# Bromine-doped crystals that contain tellurium: distance to the site's neighbours, change in volume per atom and substitution energy

Calculated values of distance to the site's neighbours, change in volume per atom and substitution energy for 8 bromine-doped crystals that contain tellurium follow. All runs used rev-vdW-DF2 in VASP.

| crystal | crystal structure | defect | mean distance to neighbours (Å) | change in volume (%) | substitution energy (eV) |
|---|---|---|---|---|---|
| MoTe2 | P6_3/mmc | Br-doped, cell of 24 atoms | 2.610 | −0.6 | 0.15 |
| WMoTe4 | P-6m2 | Br-doped, +1% biaxial strain in the (0001) plane, cell of 24 atoms | 2.628 | 0.3 | 0.20 |
| TiWTe4 | P-6m2 | Br-doped, cell of 24 atoms | 2.634 | −1.2 | 0.05 |
| PtTe | R-3m | Br-doped, cell of 28 atoms | 2.656 | −0.3 | 0.24 |
| W2TeSe2S | P3m1 | Br-doped, cell of 24 atoms | 2.680 | 0.4 | 1.35 |
| WMo3Te6Se2 | P3m1 | Br-doped, cell of 36 atoms | 2.698 | −0.1 | 0.95 |
| TaMoTe2Se2 | P3m1 | Br-doped, cell of 24 atoms | 2.704 | −0.9 | −1.35 |
| GaTe | P-6m2 | Br-doped, cell of 32 atoms | 2.745 | 0.0 | 0.09 |

The change in volume per atom ranges from −1.2 % for Br-doped TiWTe4 to 0.4 % for Br-doped W2TeSe2S. Substitution energy and change in volume per atom mostly rise together here. Compare Br-doped PtTe and Br-doped GaTe: the substitution energy is 0.24 eV against 0.09 eV, the change in volume per atom −0.3 % against 0.0 %, so Br-doped PtTe combines a higher substitution energy with a change in volume per atom that is smaller. Br-doped WMo3Te6Se2 and Br-doped WMoTe4 also deviate. The substitution energy of Br-doped WMo3Te6Se2 is higher (0.95 eV against 0.20 eV), but its change in volume per atom, −0.1 %, is smaller than the 0.3 % of Br-doped WMoTe4. The defects are neutral, and their energies are for atoms exchanged with the pure elements.